The table gives calculated values of the Poisson's ratio, transverse speed of sound and Fermi velocity for 12 crystals that contain chromium. The calculations were done in VASP 6.6.1 with PBEsol.

```
crystal,Poisson's ratio,transverse speed of sound (km/s),mean Fermi velocity (×10⁵ m/s)
SrCrO2 (P4/mmm),0.2648,3.522,2.2
Cr2Ga (I4/mmm),0.2837,3.663,2.7
Cr2Tl (I4/mmm),0.3150,2.469,3.0
Ti2CrPt (Heusler),0.3327,2.766,3.0
CrMoC2 (P-3m1),0.2246,5.600,3.0
HfCrC2 (P4/mmm),0.2251,4.064,3.1
CrB (Cmcm),0.2055,6.058,3.4
TiCrH (Amm2),0.3202,3.577,3.5
TiCrN (P3m1),0.2555,4.752,3.5
CrC (WC type),0.2124,6.328,3.8
NbCrC (P3m1),0.2756,4.120,3.8
CrIr (P4/mmm),0.2580,3.501,4.3
```

The transverse speed of sound and the Poisson's ratio tend to move in opposite directions, so a higher transverse speed of sound usually comes with a lower Poisson's ratio. An exception is Cr2Ga: its transverse speed of sound is higher than that of CrIr (3.663 km/s against 3.501 km/s), yet its Poisson's ratio is higher (0.2837 against 0.2580). With 3.522 km/s and 3.577 km/s, SrCrO2 and TiCrH are very close in transverse speed of sound. Their Poisson's ratio, however, is 0.2648 for SrCrO2 and 0.3202 for TiCrH. The transverse speed of sound ranges from 2.469 km/s for Cr2Tl up to 6.328 km/s for CrC.